**Young's modulus, elastic constant C11, transverse speed of sound and minimum direct gap of crystals that contain platinum**

The table lists 7 crystals that contain platinum. For each, it gives the Young's modulus, elastic constant C11, transverse speed of sound and minimum direct gap. All values were calculated with r2SCAN in VASP.

| crystal | Young's modulus (GPa) | C11 (GPa) | transverse speed of sound (km/s) | minimum direct gap (eV) |
|---|---|---|---|---|
| Cs2PtCl6 (Fm-3m) | 18 | 20.3 | 1.331 | 2.266 |
| Cs2PtH6 (Fm-3m) | 15 | 21.1 | 1.149 | 4.231 |
| Rb2PtCl6 (Fm-3m) | 23 | 25.2 | 1.532 | 2.119 |
| K2PtCl6 (Fm-3m) | 25 | 28.0 | 1.678 | 2.020 |
| LaPtSb (half-Heusler) | 76 | 162.1 | 1.709 | 0.311 |
| ZrPtGe (half-Heusler) | 175 | 225.1 | 2.557 | 2.155 |
| PtAs2 (Pa-3) | 244 | 333.1 | 3.057 | 1.111 |

The top value of the minimum direct gap belongs to Cs2PtH6: 4.231 eV. The bottom value belongs to LaPtSb: 0.311 eV. There is an inverse trend here. Where the Young's modulus is higher, the minimum direct gap is mostly smaller. An exception is ZrPtGe compared with K2PtCl6. Its Young's modulus is higher: 175 GPa versus 25 GPa. Its minimum direct gap is larger: 2.155 eV versus 2.020 eV. Here the minimum direct gap grows steadily: K2PtCl6 2.020 eV, Rb2PtCl6 2.119 eV, Cs2PtCl6 2.266 eV. The only change is one element, going down its group.